We ran PBEsol calculations in VASP for 13 crystals that contain bismuth. The table shows the resulting density and volume per atom. Note on the mass column: these values come from the formulas, not from the calculations.

```
crystal,structure,mean atomic mass (u),density (g/cm³),volume per atom (Å³)
AlGaIn4Bi4P2,C222,121,6.414,31.37
Ga4In4BiSb3As4,R3m,101,5.812,28.79
Au3Bi2Sb,P3m1,188,11.653,26.85
Au3BiTe4,C2/m,164,10.368,26.23
Y5Pt2Bi,I4/mcm,130,8.550,25.34
Cd2Bi,P6_3/mmc,145,9.490,25.30
SrBiAsS6,P312,63,4.122,25.24
Pd2Bi2TeSe,P2_1,140,9.935,23.33
Er2BiO2,I4/mmm,115,9.592,19.93
NaPtRhBi,F-43m,132,12.461,17.66
BaBiO3,C2/m,79,7.934,16.50
GaBiN2,P-4m2,77,8.246,15.44
Ni3Si5Bi,P3m1,58,6.435,15.07
```

In this table, density and mean atomic mass tend to rise together. GaBiN2 breaks the pattern when set beside AlGaIn4Bi4P2. Its density is higher (8.246 g/cm³ against 6.414 g/cm³). Its mean atomic mass, however, is lower (77 u against 121 u). Density is the mean atomic mass divided by the volume per atom. For AlGaIn4Bi4P2, the mean atomic mass is larger than for GaBiN2. But the volume per atom is also larger: 31.37 Å³ against 15.44 Å³. That difference in volume is why AlGaIn4Bi4P2 ends up less dense. The density of AlGaIn4Bi4P2 (6.414 g/cm³) is close to that of Ni3Si5Bi (6.435 g/cm³). The mean atomic mass, however, is 121 u for AlGaIn4Bi4P2 and 58 u for Ni3Si5Bi. 3 crystals in the table contain gallium. Their mean density is 6.824 g/cm³, compared with 9.054 g/cm³ for the remaining ones. NaPtRhBi has the highest density here (12.461 g/cm³). SrBiAsS6 has the lowest (4.122 g/cm³).